**Net spin moment per atom and work function across films with (100) faces that contain fluorine**

Using VASP with PBEsol, we computed the net spin moment per atom and work function of 8 films with (100) faces that contain fluorine. The table summarizes the results.

```
crystal	crystal structure	film	net moment per atom (μB)	work function (eV)
Ba2Mn2Se2OF2(100)	I4/mmm	8.5 Å	0.910	3.0
Sr2Fe2Se2OF2(100)	I4/mmm	8.0 Å	0.766	3.5
Li4VNiO4F2(100)	–	9 Å, Ni at the surface	0.165	3.8
AlFeF5(100)	Immm	5.4 Å	0.571	4.7
MnCoF4(100)	–	10 Å, F at the surface	1.292	5.3
Mn3Co3Br2F10(100)	–	10 Å, Br at the surface	1.284	5.3
MgFeF4(100)	Cmmm	13.3 Å	0.667	5.5
Li2CrF6(100)	P4_2/mnm	6.9 Å	0.222	7.8
```

The largest net spin moment per atom in the table belongs to MnCoF4(100) (1.292 μB), the smallest to Li4VNiO4F2(100) (0.165 μB). Within this set, work function and net spin moment per atom appear unrelated.